The table lists the maximum shift of a host atom and defect formation energy of 14 point defects in crystals that contain zinc. All values come from calculations with SevenNet-l3i5 in SevenNet 0.13.0.

| crystal | crystal structure | defect | max. shift of a host atom (Å) | defect formation energy (eV) |
|---|---|---|---|---|
| Mg3ZnO4 | Cmmm | Mg-on-Zn antisite, −1% biaxial strain in the (001) plane, cell of 32 atoms | 0.033 | −2.83 |
| MgZnAl4O8 | F-43m | H interstitial, cell of 29 atoms | 0.034 | 2.74 |
| ZnCdSeS | P3m1 | Se-on-S antisite (next to 4 Zn), cell of 32 atoms | 0.095 | 0.04 |
| ZnS | P6_3mc | Zn vacancy (site 1 of 3), cell of 35 atoms | 0.096 | 3.87 |
| ZnCd5Se4S2 | P3m1 | Se-on-S antisite (site 1 of 2), cell of 36 atoms | 0.110 | 0.04 |
| ZnIn2O4 | spinel | F interstitial, cell of 29 atoms | 0.128 | 0.25 |
| ZnCdTeSe | R3m | Te-on-Se antisite, cell of 28 atoms | 0.128 | 0.46 |
| ZnSnP2 | P-4m2 | P-on-Zn antisite, cell of 32 atoms | 0.206 | 1.49 |
| Zn5TeSeS3 | R3m | Te-on-S antisite (site 2 of 3), cell of 30 atoms | 0.226 | 0.89 |
| MgZn2O3 | P3m1 | O vacancy (site 5 of 6), cell of 35 atoms | 0.272 | 4.05 |
| ZnCd2SeS2 | P3m1 | Cd vacancy (next to 1 S and 3 Se), cell of 23 atoms | 0.342 | 2.63 |
| Zn2BeCdS4 | P3m1 | S interstitial, cell of 33 atoms | 1.028 | 1.14 |
| ZnN6 | C2 | N vacancy (site 6 of 8), cell of 41 atoms | 1.195 | −0.94 |
| MgZnCd4Se6 | Cm | Mg interstitial, cell of 37 atoms | 3.158 | 0.03 |

No clear pattern connects the defect formation energies in this table with the maximum shifts of a host atom. No crystal here exceeds the O vacancy in MgZn2O3 in defect formation energy (4.05 eV), and none falls below the Mg-on-Zn antisite in Mg3ZnO4 (−2.83 eV).

The defects are neutral, and their energies refer to atoms exchanged with the pure elements.